Maximum atomic spin moment and gap between filled and empty levels of point defects in crystals that contain nitrogen

We calculated the maximum atomic spin moment and gap between filled and empty levels of 6 point defects in crystals that contain nitrogen with PBE+D3(BJ), using CP2K. The results are given in the table. The structures used here had been relaxed with LDA.

```
crystal  crystal structure                                     defect  max. spin moment of an atom (μB)  gap between filled and empty levels (eV)
InB2N3                   –         N vacancy, sheet, cell of 23 atoms                             0.732                                     0.768
Si2GeN4             P2_1/m                  S-doped, cell of 28 atoms                             0.668                                     0.487
Ge4SN4O                 Cm  N vacancy (site 2 of 2), cell of 29 atoms                             0.331                                     0.342
AlN               wurtzite                  C-doped, cell of 36 atoms                             0.551                                     0.303
Ge2SiN4                 Pm                  O-doped, cell of 28 atoms                             0.735                                     0.000
Si3N4                I-43d                 Ga-doped, cell of 28 atoms                             0.106                                     0.000
```

The N vacancy in InB2N3 and O-doped Ge2SiN4 are close in maximum atomic spin moment (0.732 μB, 0.735 μB) but not in gap between filled and empty levels (0.768 eV, 0.000 eV). Across the table, the maximum atomic spin moment does not predict the gap between filled and empty levels in any clear way. For the 3 crystals that contain silicon, the mean gap between filled and empty levels is 0.162 eV, against 0.471 eV for the rest.